Density, formation energy and density of states near the Fermi level across crystals of three elements

Each row is one of 8 crystals of three elements. The columns give density, formation energy and density of states near the Fermi level. Every value was calculated with GAM, using VASP 6.6.1.

| crystal | structure | density (g/cm³) | formation energy (eV/atom) | DOS within 0.2 eV of the Fermi level (states/eV per atom) |
|---|---|---|---|---|
| AlCuRu2 | Heusler | 9.10 | −0.0953 | 1.35 |
| Ti2CuRu | P4/mmm | 7.34 | −0.2748 | 1.02 |
| Nb2CuRu | Cmmm | 9.28 | 0.0205 | 0.88 |
| SrIrAs | P6_3/mmc | 8.11 | −0.3322 | 0.84 |
| Ta2CuRu | Cmmm | 14.01 | −0.0006 | 0.75 |
| CuRuMo2 | Cmmm | 10.30 | 0.2282 | 0.71 |
| TiMoN | Imma | 7.19 | −0.3460 | 0.64 |
| VMoN | Imma | 7.92 | −0.1482 | 0.53 |

No crystal here exceeds CuRuMo2 in formation energy, at 0.2282 eV/atom. None falls below TiMoN, at −0.3460 eV/atom. The trend is positive. A higher formation energy usually comes with a higher density. The trend fails for Ti2CuRu and SrIrAs. By formation energy, Ti2CuRu is ahead: −0.2748 eV/atom against −0.3322 eV/atom. By density, the result is lower for Ti2CuRu: 7.34 g/cm³ against 8.11 g/cm³. Mean formation energy: −0.0244 eV/atom for the 5 crystals that contain ruthenium, −0.2755 eV/atom for all others.